The following table gives the density of states near the Fermi level and substitution energy of 14 point defects in crystals that contain ruthenium, as calculated in GPAW 26.7.0 with r2SCAN.

<table>
<tr><th>crystal</th><th>crystal structure</th><th>defect</th><th>DOS within 0.4 eV of the Fermi level (states/eV per atom)</th><th>substitution energy (eV)</th></tr>
<tr><td>IrRu</td><td>R-3m</td><td>Pt-doped, cell of 32 atoms</td><td>0.91</td><td>0.06</td></tr>
<tr><td>IrRu5</td><td>R32</td><td>Pt-doped, cell of 24 atoms</td><td>0.83</td><td>0.33</td></tr>
<tr><td>TaNb2Ru2W</td><td>P4mm</td><td>Bi-doped, cell of 24 atoms</td><td>0.81</td><td>2.76</td></tr>
<tr><td>AlRu</td><td>CsCl type</td><td>Bi-doped, cell of 32 atoms</td><td>0.69</td><td>2.88</td></tr>
<tr><td>RuBiO3</td><td>R3c</td><td>Pb-doped, cell of 30 atoms</td><td>0.65</td><td>−0.31</td></tr>
<tr><td>LaRuSi</td><td>P4/nmm</td><td>Sb-doped, cell of 24 atoms</td><td>0.63</td><td>0.24</td></tr>
<tr><td>RuO2</td><td>P4_2/mnm</td><td>Nb-doped, cell of 24 atoms</td><td>0.59</td><td>−5.12</td></tr>
<tr><td>LaRu2P2</td><td>I4/mmm</td><td>Sr-doped, cell of 25 atoms</td><td>0.45</td><td>0.64</td></tr>
<tr><td>Al2PtRu</td><td>Heusler</td><td>Au-doped, cell of 32 atoms</td><td>0.35</td><td>2.17</td></tr>
<tr><td>RuB2</td><td>Pmmn</td><td>Au-doped, cell of 24 atoms</td><td>0.33</td><td>4.67</td></tr>
<tr><td>Al3Ru2</td><td>I4/mmm</td><td>Zn-doped, cell of 25 atoms</td><td>0.30</td><td>1.47</td></tr>
<tr><td>RuReB4</td><td>P-6m2</td><td>Mn-doped, cell of 24 atoms</td><td>0.20</td><td>0.27</td></tr>
<tr><td>RuWO5</td><td>Pmma</td><td>Nb-doped, cell of 28 atoms</td><td>0.18</td><td>−1.86</td></tr>
<tr><td>NbAlRu2</td><td>Heusler</td><td>Ta-doped, cell of 32 atoms</td><td>0.07</td><td>−0.30</td></tr>
</table>

At the upper end of the density of states near the Fermi level values is Pt-doped IrRu, with 0.91 states/eV per atom. At the lower end is Ta-doped NbAlRu2, with 0.07 states/eV per atom. No consistent pattern links the density of states near the Fermi level to the substitution energy here. The energies listed assume neutral defects and atoms exchanged with the pure elements.